The volume per atom and minimum direct gap of crystals that contain germanium

The table below lists the volume per atom and minimum direct gap of 14 crystals that contain germanium, calculated with LDA in CP2K 2026.2.

| crystal | volume per atom (Å³) | minimum direct gap (eV) |
|---|---|---|
| Si7Ge3 (Imm2) | 20.174 | 0.388 |
| Si11Ge (P-4m2) | 19.732 | 0.589 |
| Si3Ge2 (R-3m) | 20.391 | 1.059 |
| ScGeSbTe4 (R3m) | 28.510 | 0.317 |
| RbKGe2O3 (R-3m) | 18.536 | 1.105 |
| SiGe11 (P3m1) | 21.627 | 0.357 |
| Si2Ge (Imm2) | 20.236 | 1.000 |
| Sc2Ge2O5 (P-3m1) | 12.379 | 0.890 |
| Si5Ge3 (P-4m2) | 20.322 | 0.559 |
| Si2Ge (C2/m) | 20.243 | 1.030 |
| Ge2SiN4 (spinel) | 9.130 | 1.770 |
| CaGeH2O4 (I-42d) | 9.784 | 4.652 |
| Ge2SnN4 (P2_1/m) | 13.176 | 1.737 |
| Si3Ge2Sn (Imm2) | 22.280 | 0.319 |

Among these crystals, ScGeSbTe4 has the largest volume per atom, at 28.510 Å³, and Ge2SiN4 the smallest, at 9.130 Å³. In general, a larger minimum direct gap goes with a smaller volume per atom, although the trend is not strict. One counterexample is Si3Ge2, whose minimum direct gap of 1.059 eV is larger than that of Si7Ge3 (0.388 eV). Its volume per atom of 20.391 Å³ is nevertheless larger than the 20.174 Å³ found for Si7Ge3. Splitting the table by whether the crystals contain oxygen gives a mean volume per atom of 13.566 Å³ for those 3 and 19.620 Å³ for the rest.